## Point defects in crystals that contain magnesium: maximum gap near the Fermi level and defect formation energy

This data set contains 14 point defects in crystals that contain magnesium. For each, VASP 6.6.1 with PBEsol provides the calculated maximum gap near the Fermi level and defect formation energy.

\begin{tabular}{lrrrr}
\hline
crystal & crystal structure & defect & max. gap near the Fermi level (eV) & defect formation energy (eV) \\
\hline
LiMgVO4 & Cmcm & Mg-on-V antisite, cell of 28 atoms & 2.438 & 8.52 \\
MgMoH2O5 & P-1 & O vacancy (site 2 of 5), cell of 35 atoms & 2.836 & 5.32 \\
CaMgTe2 & P3m1 & Ca vacancy, +1.2\% biaxial strain in the (0001) plane, cell of 35 atoms & 0.991 & 4.77 \\
MgCoGeO4 & Imma & O vacancy (next to 1 Co, 1 Ge and 2 Mg), cell of 27 atoms & 0.216 & 4.74 \\
MgAlInO4 & R3m & O vacancy (next to 3 In and 1 Mg), cell of 27 atoms & 1.468 & 4.70 \\
MgZnS2 & P-4m2 & Zn vacancy, +1.5\% biaxial strain in the (001) plane, cell of 31 atoms & 2.446 & 4.66 \\
MgZr2PbS6 & Pmm2 & Zr vacancy, cell of 29 atoms & 1.216 & 4.49 \\
Mg3Zn5O8 & P3m1 & O vacancy (site 7 of 8), cell of 47 atoms & 1.475 & 3.81 \\
MgCdTe2 & R3m & Te vacancy (next to 1 Cd and 3 Mg), cell of 27 atoms & 1.564 & 2.97 \\
MgGa2O4 & R3m & Li interstitial, cell of 29 atoms & 2.494 & 1.20 \\
KMgBi & P4/nmm & Ar interstitial, cell of 25 atoms & 0.503 & 1.09 \\
MgCdI4 & – & Mg-on-Cd antisite, sheet, cell of 36 atoms & 2.385 & -1.54 \\
Mg4ZnO5 & R-3m & Mg-on-Zn antisite, cell of 40 atoms & 3.572 & -2.92 \\
Mg3BiSb & P3m1 & O interstitial, −0.8\% biaxial strain in the (0001) plane, cell of 46 atoms & 0.329 & -3.34 \\
\hline
\end{tabular}

The maximum gap near the Fermi level and the defect formation energy show no clear relation in this table.

Each defect energy describes a neutral defect whose atoms come from or go to the pure elements.